### Table of density and volume per atom for crystals that contain oxygen

This table holds calculated density and volume per atom for 12 crystals that contain oxygen. The method is SevenNet-0, the program SevenNet. The mean atomic mass needs no calculation beyond the formula.

```
crystal	density (g/cm³)	mean atomic mass (u)	volume per atom (Å³)
ZnSnO3 (R-3)	6.467	46	11.9
ScInO3 (R3c)	5.461	42	12.6
ZrHf2NbO8 (R3m)	8.471	56	10.9
SrMoTeO6 (P312)	5.001	45	15.0
MoPb2O5 (C2/m)	6.585	74	18.6
RuWMoO9 (P4mm)	5.094	44	14.3
HfSnO4 (Pnc2)	8.053	60	12.4
Ba2ZrSnO6 (P4/mmm)	6.405	58	15.1
Ti3VO8 (Cm)	3.663	27	12.2
Sr2In2O5 (Ima2)	5.537	54	16.2
Al2CoO4 (spinel)	4.295	25	9.8
Na3TiCo2O6 (C2/m)	4.238	28	10.8
```

The density is highest for ZrHf2NbO8 and lowest for Ti3VO8, at 8.471 g/cm³ and 3.663 g/cm³. The density mostly rises with the mean atomic mass: a higher mean atomic mass tends to mean a higher density. Against this tendency, SrMoTeO6 has a higher mean atomic mass than ScInO3 (45 u against 42 u) and yet a lower density (5.001 g/cm³ against 5.461 g/cm³). With more room per atom (15.0 Å³ against 12.6 Å³), SrMoTeO6 ends up less dense than ScInO3, even though its atoms are heavier. Averaged over the 3 crystals that contain tin, the density is 6.975 g/cm³, against 5.372 g/cm³ for the others.